Calculated work function and density of states near the Fermi level for films with (001) faces

The table below lists the work function and density of states near the Fermi level of 13 films with (001) faces, all calculated with rev-vdW-DF2 in VASP. The geometries were taken from an earlier relaxation with r2SCAN.

| crystal | crystal structure | film | work function (eV) | DOS within 0.2 eV of the Fermi level (states/eV per atom) |
|---|---|---|---|---|
| HfMo2Si6(001) | C222 | 19.5 Å | 4.4 | 0.37 |
| Sr2AlO4(001) | I4/mmm | 18.7 Å | 4.4 | 1.08 |
| CsO2(001) | I4/mmm | 7.1 Å | 4.2 | 2.38 |
| RhRu(001) | C2/m | 16.5 Å | 5.3 | 1.28 |
| ZrAg(001) | P4/nmm | 6.5 Å | 4.2 | 2.11 |
| W3Mo2(001) | C2/m | 10.0 Å | 4.1 | 0.70 |
| TaC(001) | rock salt | 6.7 Å | 3.8 | 0.35 |
| Sr2VO4(001) | I4/mmm | 6.3 Å | 2.0 | 0.41 |
| NiGe(001) | Pnma | 11.5 Å | 4.7 | 0.46 |
| Ni2SiGe(001) | P2_1/m | 17.0 Å | 4.7 | 0.35 |
| CuPSe(001) | Pnma | 10.7 Å | 5.2 | 0.50 |
| TiGe2(001) | Fddd | 10.9 Å | 4.3 | 0.76 |
| FeCo4Ni4(001) | I4/mmm | 6.9 Å | 5.0 | 1.39 |

No clear trend links the work function to the density of states near the Fermi level in the data shown here.